Calculated elastic constant C44, band gap and volume per atom of crystals of two elements

Calculations with PBE+rVV10L, run in VASP, provide the elastic constant C44, band gap and volume per atom of the 10 crystals of two elements listed below.

| crystal | structure | C44 (GPa) | band gap (eV) | volume per atom (Å³) |
|---|---|---|---|---|
| GaN | zinc blende | 147 | 1.6 | 11.7 |
| GaP | zinc blende | 65 | 1.6 | 20.6 |
| CdS | wurtzite | 14 | 1.1 | 25.6 |
| CdTe | wurtzite | 10 | 0.6 | 35.5 |
| CdSe | wurtzite | 12 | 0.5 | 29.3 |
| GaAs | zinc blende | 51 | 0.2 | 23.4 |
| SnSb | rock salt | 15 | 0.0 | 29.1 |
| TiN | rock salt | 164 | 0.0 | 9.5 |
| InAs | zinc blende | 33 | 0.0 | 29.2 |
| InSb | zinc blende | 25 | 0.0 | 35.8 |

As a rule, those crystals whose volume per atom is larger have an elastic constant C44 that is lower. An exception is InAs compared with CdS. Its volume per atom is larger: 29.2 Å³ versus 25.6 Å³. Its elastic constant C44 is higher: 33 GPa versus 14 GPa. The extremes of the elastic constant C44 in this set are TiN, at 164 GPa, and CdTe, at 10 GPa, the former being the highest and the latter the lowest.